### Crystals that contain thallium compared by mean nearest-neighbour distance and density

For 7 crystals that contain thallium we have calculated the mean nearest-neighbour distance and density with r2SCAN+D4, using VASP, and the results are collected in the following table. Unlike the other columns, the mean atomic mass is not calculated but simply read off from the formula.

| crystal | structure | mean nearest-neighbour distance (Å) | mean atomic mass (u) | density (g/cm³) |
|---|---|---|---|---|
| GaTlS2 | P3m1 | 2.467 | 85 | 5.8 |
| NaTlSe2 | I-4m2 | 2.947 | 96 | 6.2 |
| TlAgSe2 | I-4m2 | 2.735 | 118 | 7.9 |
| CaTl | CsCl type | 3.334 | 122 | 7.1 |
| TlAuSe2 | I-4m2 | 2.707 | 140 | 9.2 |
| Tl2O | R-3m | 2.536 | 142 | 10.2 |
| InTl2Bi3 | P4/mmm | 3.322 | 192 | 10.3 |

- In most cases, a crystal with a higher density also has a higher mean atomic mass, though this should be read as a tendency rather than a strict rule.
- The tendency does not hold for TlAgSe2 and CaTl. With a higher density (7.9 g/cm³ against 7.1 g/cm³), TlAgSe2 still has a lower mean atomic mass (118 u against 122 u).
- One might expect CaTl, with its heavier atoms, to be denser than TlAgSe2. It is less dense because its volume per atom is 28.5 Å³, compared with 24.7 Å³ for TlAgSe2, and density is the mean atomic mass divided by this volume.
- Compare Tl2O with InTl2Bi3: their density is almost the same, 10.2 g/cm³ against 10.3 g/cm³, while their mean atomic mass stands well apart, 142 u against 192 u.